The table lists the maximum atomic spin moments of 12 crystals of four elements, calculated with HSEsol in the unnamed plane-wave code. The structures used here come from an earlier relaxation with PBE. The mean atomic mass is not a result of the calculations. It follows directly from the chemical formula.

| crystal | mean atomic mass (u) | max. spin moment of an atom (μB) |
|---|---|---|
| DyTlTeSe (R3m) | 143.4 | 4.77 |
| La4NiS6O (P6_3mc) | 68.6 | 1.53 |
| La4MnS6O (P6_3mc) | 68.2 | 4.30 |
| TiNbPb2O6 (P4/mmm) | 65.1 | 0.23 |
| La2AlFeO6 (R-3) | 45.7 | 4.04 |
| RbYCr2O6 (P4/mmm) | 37.4 | 1.80 |
| K4CrPtF12 (R-3m) | 35.1 | 1.72 |
| NiCuRh2F12 (P-1) | 34.8 | 1.76 |
| MnCuRh2F12 (P-1) | 34.5 | 2.86 |
| NaFeAsO4 (Pnma) | 31.1 | 3.47 |
| VCr2AlO6 (R3) | 27.8 | 2.50 |
| NaMn2HO5 (Cm) | 23.8 | 2.74 |

In this table, the mean atomic mass and the maximum atomic spin moment show no clear relation to each other. With 4.77 μB, the maximum atomic spin moment of DyTlTeSe is the largest in the table. The maximum atomic spin moment of TiNbPb2O6, 0.23 μB, is the smallest. La4NiS6O and La4MnS6O almost share a mean atomic mass (68.6 u, 68.2 u), while their maximum atomic spin moment values, 1.53 μB and 4.30 μB, lie clearly apart.